A table of minimum optical phonon frequency, formation energy and density for crystals of space group Cmc2_1

Using PBEsol as implemented in GPAW, we computed the minimum optical phonon frequency, formation energy and density of 7 crystals of space group Cmc2_1, and the table shows them side by side.

```json
[
  {"crystal": "Ag2SnTe3", "min. optical phonon at Γ (cm⁻¹)": 20, "formation energy (eV/atom)": -0.0665, "density (g/cm³)": 6.16},
  {"crystal": "Ag2GeTe3", "min. optical phonon at Γ (cm⁻¹)": 21, "formation energy (eV/atom)": -0.0179, "density (g/cm³)": 6.16},
  {"crystal": "Ag2SiTe3", "min. optical phonon at Γ (cm⁻¹)": 24, "formation energy (eV/atom)": -0.0249, "density (g/cm³)": 5.93},
  {"crystal": "Na2Se3", "min. optical phonon at Γ (cm⁻¹)": 27, "formation energy (eV/atom)": -0.6525, "density (g/cm³)": 3.97},
  {"crystal": "Si2As2O", "min. optical phonon at Γ (cm⁻¹)": 69, "formation energy (eV/atom)": -0.6629, "density (g/cm³)": 3.73},
  {"crystal": "Si2P2S", "min. optical phonon at Γ (cm⁻¹)": 90, "formation energy (eV/atom)": -0.2715, "density (g/cm³)": 2.55},
  {"crystal": "Si2N2O", "min. optical phonon at Γ (cm⁻¹)": 180, "formation energy (eV/atom)": -1.6740, "density (g/cm³)": 2.75}
]
```

As a rule, though not without exceptions, the minimum optical phonon frequency is lower where the density is higher. Si2N2O and Si2P2S do not fit the pattern. The density of Si2N2O, 2.75 g/cm³, is higher than that of Si2P2S, 2.55 g/cm³, but its minimum optical phonon frequency is higher: 180 cm⁻¹ versus 90 cm⁻¹. Averaged over the 3 crystals that contain tellurium, the minimum optical phonon frequency comes to 22 cm⁻¹. For the others it is 92 cm⁻¹.